For 9 films that contain oxygen we have calculated the mean nearest-neighbour distance and band gap with PBE, using VASP 6.6.1, and the results are collected in the following table.

| crystal | crystal structure | film | mean nearest-neighbour distance (Å) | band gap (eV) |
|---|---|---|---|---|
| CuBiTeO(100) | P4/nmm | 6.1 Å | 2.389 | 0.000 |
| Sr2FeO4(001) | I4/mmm | 12.4 Å | 2.105 | 0.000 |
| TiSnPb2O6(010) | Amm2 | 12.0 Å | 2.034 | 2.059 |
| HfO2(010) | P2_1/c | 7.8 Å | 2.015 | 1.864 |
| AlBiO3(100) | C2/m | 11.8 Å | 1.966 | 2.486 |
| HfVO4(010) | Cmmm | 13.3 Å | 1.940 | 0.000 |
| LiNbO3(10-11) | R-3 | 17.3 Å | 1.916 | 3.701 |
| TaAlO4(110) | I4_1md | 6.9 Å | 1.883 | 3.376 |
| NbAlO4(001) | C2/m | 18.7 Å | 1.874 | 3.215 |

It is useful to split the table. The 3 crystals that contain aluminium average 3.026 eV in band gap, while the others average 1.271 eV. As a broad tendency, the crystals with the larger band gap are those with the smaller mean nearest-neighbour distance, but the tendency admits exceptions. Compare TiSnPb2O6(010) with HfVO4(010). The band gap is 2.059 eV for TiSnPb2O6(010) and 0.000 eV for HfVO4(010), so that of TiSnPb2O6(010) is larger. Even so, the mean nearest-neighbour distance of TiSnPb2O6(010), 2.034 Å, is larger than that of HfVO4(010), 1.940 Å. Another departure concerns LiNbO3(10-11) and NbAlO4(001). Although LiNbO3(10-11) has the larger band gap of the two, 3.701 eV as opposed to 3.215 eV, it shows the larger mean nearest-neighbour distance: 1.916 Å against 1.874 Å for NbAlO4(001).